Calculated values of volume per atom and minimum direct gap for crystals of space group R3m

Listed below are 8 crystals of space group R3m. For each, the volume per atom and minimum direct gap were obtained by calculation with SCAN+rVV10 in VASP 6.6.1.

| crystal | volume per atom (Å³) | minimum direct gap (eV) |
|---|---|---|
| MgGaInSe4 | 25.4 | 0.2 |
| GaSe | 24.4 | 1.2 |
| MgGaInO4 | 11.5 | 2.8 |
| MgGaInS4 | 21.3 | 1.4 |
| InBiSe3 | 27.2 | 1.0 |
| CdSnPb2Se4 | 26.8 | 0.5 |
| WS2 | 18.0 | 1.9 |
| MgCd3Se2S2 | 26.0 | 1.3 |

A larger volume per atom goes, as a rule, with a smaller minimum direct gap. Of InBiSe3 and MgGaInSe4, it is InBiSe3 that has the larger volume per atom (27.2 Å³, against 25.4 Å³ for MgGaInSe4). Its minimum direct gap, however, is larger: 1.0 eV against 0.2 eV. Averaged over the 5 crystals that contain selenium, the minimum direct gap is 0.8 eV, compared with 2.0 eV for the others.